## Table of work function and density of states near the Fermi level: films that contain titanium

For this sheet I ran r2SCAN+SOC calculations in the unnamed plane-wave code on 15 films that contain titanium. The table gives the resulting work function and density of states near the Fermi level. Before these calculations, I relaxed the crystal structures with r2SCAN.

\begin{tabular}{lrrrr}
\hline
crystal & crystal structure & film & work function (eV) & DOS within 0.2 eV of the Fermi level (states/eV per atom) \\
\hline
TiGa3(111) & Cu3Au type & 11.4 Å & 4.317 & 0.291 \\
Ti4AlRu5(101) & P4/mmm & 11.9 Å & 3.550 & 0.354 \\
TiPt3(111) & Cu3Au type & 13.5 Å & 5.304 & 0.402 \\
ZrHfTiN3(010) & Imm2 & 8.9 Å & 2.154 & 0.433 \\
TiWO4(100) & I-4m2 & 5.8 Å & 4.486 & 0.454 \\
ZrTiN2(110) & P4/mmm & 4.4 Å & 2.468 & 0.534 \\
TiAu4(100) & I4/m & 9.7 Å & 5.072 & 0.596 \\
TiTaSi4(010) & Amm2 & 5.3 Å & 4.682 & 0.600 \\
Ti2GaC(11-20) & P6\_3/mmc & 4.6 Å & 3.663 & 0.677 \\
TiSe(11-20) & NiAs type & 10.1 Å & 3.843 & 0.692 \\
TiAl5Ru6(010) & Cmmm & 12.7 Å & 4.729 & 0.816 \\
Zr3Ti3SiGe2(10-10) & P-62m & 12.1 Å & 3.522 & 0.826 \\
Ti2Pd(101) & I4/mmm & 14.7 Å & 3.236 & 0.858 \\
Ti2SiGe(010) & C2/m & 3.6 Å & 3.848 & 1.183 \\
Ti3Sn(10-10) & P6\_3/mmc & 5.1 Å & 4.464 & 1.749 \\
\hline
\end{tabular}

I find the highest density of states near the Fermi level for Ti3Sn(10-10) (1.749 states/eV per atom) and the lowest for TiGa3(111) (0.291 states/eV per atom). In this table I find no clear relation between the density of states near the Fermi level and the work function.